For 8 point defects in crystals that contain tellurium, the table gives defect formation energy, outward shift of the neighbours and maximum shift of a host atom as calculated with SevenNet-0+D3(BJ) in SevenNet.

```
crystal      crystal structure                                                                         defect  defect formation energy (eV)  mean outward shift of neighbours (Å)  max. shift of a host atom (Å)
InTe                     P-6m2                                     Te vacancy (site 2 of 2), cell of 31 atoms                          1.67                                 -0.50                           0.52
Cd3Hg3TeSe5               P3m1                                     Se vacancy (site 5 of 5), cell of 35 atoms                          1.41                                 -0.16                           1.82
BiTe                     P-3m1                                     Te vacancy (site 2 of 3), cell of 35 atoms                          1.06                                 -0.23                           0.25
Bi2SbTe3                  P3m1                                     Sb vacancy (6-fold site), cell of 35 atoms                          0.86                                  0.01                           0.15
BiSb3Te5Se                 R3m                              Te-on-Sb antisite (site 2 of 3), cell of 30 atoms                          0.48                                  0.02                           0.03
Bi4Sb2Te5Se               P3m1                              Sb-on-Bi antisite (site 3 of 4), cell of 36 atoms                          0.28                                 -0.03                           0.06
Mo2TeSe3                  P3m1  Se-on-Te antisite, −1.5% biaxial strain in the (0001) plane, cell of 24 atoms                         -0.95                                 -0.02                           0.04
Al8Te4SeS3                   –                       Se-on-Te antisite (site 1 of 2), sheet, cell of 32 atoms                         -1.27                                 -0.10                           0.45
```

At 0.02 Å, the outward shift of the neighbours of the Te-on-Sb antisite in BiSb3Te5Se is the largest in the table. At -0.50 Å, that of the Te vacancy in InTe is the smallest. A larger outward shift of the neighbours tends to go with a smaller maximum shift of a host atom. The Se vacancy in Cd3Hg3TeSe5 and the Te vacancy in InTe run against this: the Se vacancy in Cd3Hg3TeSe5 has the larger outward shift of the neighbours (-0.16 Å against -0.50 Å), yet its maximum shift of a host atom is larger (1.82 Å against 0.52 Å). The 3 crystals that contain antimony have a mean outward shift of the neighbours of 0.00 Å, the others one of -0.20 Å.

The defects are neutral, and their energies refer to atoms exchanged with the pure elements.